# Calculated elastic constant C44, elastic constant C11, elastic constant C12 and longitudinal speed of sound of crystals of space group R3m

Below are PET-OMat-S values of elastic constant C44, elastic constant C11, elastic constant C12 and longitudinal speed of sound for 16 crystals of space group R3m, all calculated with UPET.

| crystal | C44 (GPa) | C11 (GPa) | C12 (GPa) | longitudinal speed of sound (km/s) |
|---|---|---|---|---|
| AgAuI2 | 4.9 | 43 | 28 | 2.44 |
| Hg5Te4Se | 12.2 | 55 | 22 | 2.63 |
| Mg2BeCd2Te5 | 12.4 | 54 | 26 | 3.43 |
| Ga2In2Sb3As | 20.2 | 76 | 27 | 3.69 |
| Zn7Te5Se2 | 18.4 | 79 | 31 | 3.70 |
| Ga5Sb4As | 26.0 | 90 | 27 | 4.03 |
| CdNiS2 | 4.7 | 88 | 55 | 4.09 |
| Mg3Cd2TeS4 | 16.5 | 71 | 38 | 4.50 |
| Mn2CoCuSb2 | 46.9 | 155 | 68 | 4.55 |
| Ga7Sb3P4 | 30.9 | 105 | 32 | 4.66 |
| Be5Hg2TeS6 | 28.3 | 103 | 38 | 4.76 |
| Ga5As2P3 | 39.1 | 133 | 40 | 5.33 |
| Ni2PtRu2Si10 | 34.2 | 187 | 122 | 5.65 |
| Al5NiRu | 31.7 | 162 | 73 | 5.84 |
| WSi4C5 | 99.6 | 416 | 135 | 8.48 |
| AlBP2 | 63.8 | 181 | 44 | 8.76 |

Across the table, a higher longitudinal speed of sound and a higher elastic constant C11 generally occur together. Mg3Cd2TeS4 runs against this trend: its longitudinal speed of sound is higher than that of Zn7Te5Se2 (4.50 km/s against 3.70 km/s), yet its elastic constant C11 is lower (71 GPa against 79 GPa). The same kind of exception is seen for Be5Hg2TeS6 relative to Mn2CoCuSb2. The longitudinal speed of sound of Be5Hg2TeS6 is higher at 4.76 km/s versus 4.55 km/s, yet its elastic constant C11 of 103 GPa is lower than the 155 GPa found for Mn2CoCuSb2.